Computed elastic constant C44 and mean nearest-neighbour distance for crystals of space group R-3m

Using SevenNet, the elastic constant C44 and mean nearest-neighbour distance were calculated at the SevenNet-l3i5+D3(BJ) level for 7 crystals of space group R-3m, and the values are summarised in the following table.

```
crystal,C44 (GPa),mean nearest-neighbour distance (Å)
Bi2Te2S,24.39,3.00
Bi8Se9,21.00,2.93
Sb2Se3,31.30,2.84
Li3AgBr4,10.96,2.73
Sc4AlN5,128.39,2.18
Mg3Zn2O5,75.87,2.12
HfSi5N8,171.15,1.83
```

The elastic constant C44 broadly decreases as the mean nearest-neighbour distance increases across the table. Bi2Te2S and Li3AgBr4 depart from this pattern: with 3.00 Å against 2.73 Å, Bi2Te2S has the larger mean nearest-neighbour distance, yet its elastic constant C44 of 24.39 GPa is higher than the 10.96 GPa found for Li3AgBr4. The largest mean nearest-neighbour distance in the table is that of Bi2Te2S (3.00 Å), and the smallest is that of HfSi5N8 (1.83 Å).